**Data set: formation energy, volume per atom and band gap of crystals that contain zinc**

Each row holds one of 7 crystals that contain zinc, with its formation energy, volume per atom and band gap as calculated by r2SCAN in the unnamed code.

<table>
<tr><th>crystal</th><th>formation energy (eV/atom)</th><th>volume per atom (Å³)</th><th>band gap (eV)</th></tr>
<tr><td>Mg2ZnSn2 (P2/c)</td><td>0.06</td><td>23.8</td><td>0.000</td></tr>
<tr><td>NaZn4Sb2 (R-3m)</td><td>0.02</td><td>22.2</td><td>0.000</td></tr>
<tr><td>NaZnP (P4/nmm)</td><td>−0.53</td><td>18.6</td><td>1.213</td></tr>
<tr><td>ZnAlCuP2 (Pmmm)</td><td>0.09</td><td>17.8</td><td>0.000</td></tr>
<tr><td>ZnCd3Hg2O6 (Cm)</td><td>−1.00</td><td>14.3</td><td>0.490</td></tr>
<tr><td>ZnSiO3 (Pbcm)</td><td>−2.44</td><td>13.9</td><td>4.039</td></tr>
<tr><td>Na2HfZnO4 (C2/m)</td><td>−2.49</td><td>11.5</td><td>3.602</td></tr>
</table>

At 0.09 eV/atom, the formation energy of ZnAlCuP2 is the highest in the table. Na2HfZnO4 sits at the other end with −2.49 eV/atom. The band gap and the formation energy tend to move in opposite directions: a larger band gap usually comes with a lower formation energy. The tendency does not hold for NaZnP and ZnCd3Hg2O6. Although NaZnP has a larger band gap (1.213 eV, against 0.490 eV for ZnCd3Hg2O6), its formation energy of −0.53 eV/atom is higher than the −1.00 eV/atom of ZnCd3Hg2O6.